The density of states near the Fermi level, work function and mean nearest-neighbour distance of 8 films with (0001) faces were calculated with LDA by means of the unnamed code. The values are reported in the table below.

| crystal | crystal structure | film | DOS within 0.2 eV of the Fermi level (states/eV per atom) | work function (eV) | mean nearest-neighbour distance (Å) |
|---|---|---|---|---|---|
| Ag(0001) | P6_3/mmc | 7.1 Å | 0.3 | 4.84 | 2.816 |
| TaGeAs(0001) | – | 9 Å, As at the surface | 0.4 | 4.69 | 2.613 |
| TaSiGe(0001) | – | 9 Å, Si at the surface | 0.6 | 4.65 | 2.530 |
| Mn3Al3Ir2(0001) | – | 8 Å, Al at the surface | 0.9 | 4.82 | 2.437 |
| Mg3Mn3Ir2(0001) | – | 8 Å, Mg at the surface | 0.9 | 4.32 | 2.414 |
| Co(0001) | hcp | 9.9 Å | 1.0 | 5.40 | 2.377 |
| Mn3Ir(0001) | – | 8 Å, Mn at the surface | 1.1 | 5.33 | 2.332 |
| Ti2O3(0001) | R-3c | 11.5 Å | 0.8 | 3.41 | 1.923 |

The values of the density of states near the Fermi level extend from 0.3 states/eV per atom, obtained for Ag(0001), up to 1.1 states/eV per atom, obtained for Mn3Ir(0001). The density of states near the Fermi level tends to be lower where the mean nearest-neighbour distance is larger. The tendency does not hold for Co(0001) and Ti2O3(0001). Here Co(0001) has the larger mean nearest-neighbour distance (2.377 Å, against 1.923 Å for Ti2O3(0001)), but its density of states near the Fermi level, 1.0 states/eV per atom, is higher than the 0.8 states/eV per atom found for Ti2O3(0001). The 3 crystals that contain iridium have a mean density of states near the Fermi level of 1.0 states/eV per atom, while the mean for the remaining crystals is 0.6 states/eV per atom.